Calculations with r2SCAN+D3(BJ) in GPAW gave the interlayer binding energy, band gap and layer spacing listed here for 7 sheets that contain selenium.

```
crystal                               form  binding energy of the two layers (J/m²)  band gap (eV)  layer spacing (Å)
TiSe2     turned 180°, Se over a deeper Se                                    0.376            0.0             6.1904
HfSeS                  parallel, Se over S                                    0.207            1.1             6.6487
Ga2TeSe            turned 180°, Se over Ga                                    0.243            1.4             8.2962
GaSe               turned 180°, Se over Se                                    0.162            2.3             8.7134
GaInSe2               parallel, Se over Se                                    0.160            1.7             8.9575
BiSbSe3               parallel, Se over Sb                                    0.289            0.7             9.9382
Bi2Te2Se           turned 180°, Te over Te                                    0.303            0.8            10.3454
```

The band gap is largest for GaSe (2.3 eV) and smallest for TiSe2 (0.0 eV). Across the table, the interlayer binding energy tends to be lower in crystals whose band gap is larger.

The tendency does not hold for Ga2TeSe and HfSeS. Although the band gap of Ga2TeSe, 1.4 eV, is larger than that of HfSeS, 1.1 eV, its interlayer binding energy of 0.243 J/m² is higher than the 0.207 J/m² of HfSeS. Averaged over the 3 crystals that contain gallium, the band gap is 1.8 eV. For the rest it is 0.7 eV.